A table of point defects in crystals that contain titanium with their maximum shift of a host atom, outward shift of the neighbours and defect formation energy

For 16 point defects in crystals that contain titanium, the maximum shift of a host atom, outward shift of the neighbours and defect formation energy were calculated with PBE, using VASP 6.6.1, and are collected in the table that follows.

| crystal | crystal structure | defect | max. shift of a host atom (Å) | mean outward shift of neighbours (Å) | defect formation energy (eV) |
|---|---|---|---|---|---|
| TiMnO3 | R3c | Ti vacancy, cell of 39 atoms | 0.40 | 0.330 | 5.657 |
| Ti3NbO8 | P2/m | O vacancy (site 3 of 4), cell of 23 atoms | 0.25 | 0.219 | 5.483 |
| HfTiTa2Si8 | Pm | Ta-on-Si antisite (site 3 of 8), cell of 24 atoms | 0.24 | 0.089 | 1.434 |
| Ti4Si3Ge | Fmmm | Ge-on-Ti antisite (site 2 of 2), cell of 32 atoms | 0.19 | 0.029 | 1.461 |
| HfTiN2 | Cm | Ti vacancy (site 1 of 3), cell of 23 atoms | 0.11 | 0.092 | 2.455 |
| TiTaNbC3 | I4mm | C vacancy (next to 1 Nb, 4 Ta and 1 Ti), cell of 29 atoms | 0.10 | 0.085 | 0.394 |
| Zr2TiPtSi4 | Pm | Ti-on-Zr antisite (site 2 of 2), cell of 32 atoms | 0.09 | -0.067 | 0.402 |
| ZrHfTi2N4 | R-3m | N vacancy (next to 3 Hf and 3 Ti), cell of 31 atoms | 0.09 | 0.058 | 2.877 |
| Ti4AlMo2Sn | R-3m | Ti-on-Sn antisite, cell of 32 atoms | 0.08 | -0.076 | 1.178 |
| Ti2Ag | I4/mmm | Ti vacancy, cell of 26 atoms | 0.08 | -0.023 | 2.264 |
| TiSi | Cmmm | Si vacancy, cell of 31 atoms | 0.06 | -0.013 | 0.926 |
| Ti4C3N | R-3m | Ti vacancy (next to 6 C), cell of 31 atoms | 0.06 | 0.053 | 8.355 |
| HfTiN | Cmmm | N vacancy (next to 4 Hf and 2 Ti), cell of 23 atoms | 0.05 | 0.025 | 4.114 |
| TiTa2NbAl12 | Pmmm | Al-on-Ta antisite, cell of 32 atoms | 0.05 | 0.022 | 2.145 |
| Hf4TiCN4 | R3m | C-on-N antisite (site 3 of 4), cell of 30 atoms | 0.02 | -0.018 | 1.156 |
| Ti2CN | R-3m | N-on-C antisite, cell of 28 atoms | 0.01 | 0.009 | -1.684 |

The largest outward shift of the neighbours in the table belongs to the Ti vacancy in TiMnO3 (0.330 Å), the smallest to the Ti-on-Sn antisite in Ti4AlMo2Sn (-0.076 Å). On the whole, crystals with a larger maximum shift of a host atom also have a larger outward shift of the neighbours. One exception is the Ti-on-Zr antisite in Zr2TiPtSi4. Its maximum shift of a host atom of 0.09 Å exceeds the 0.05 Å of the N vacancy in HfTiN, while its outward shift of the neighbours, at -0.067 Å, is smaller than that of the N vacancy in HfTiN, at 0.025 Å. Here the defects are neutral, and the atoms added or removed are exchanged with the pure elements.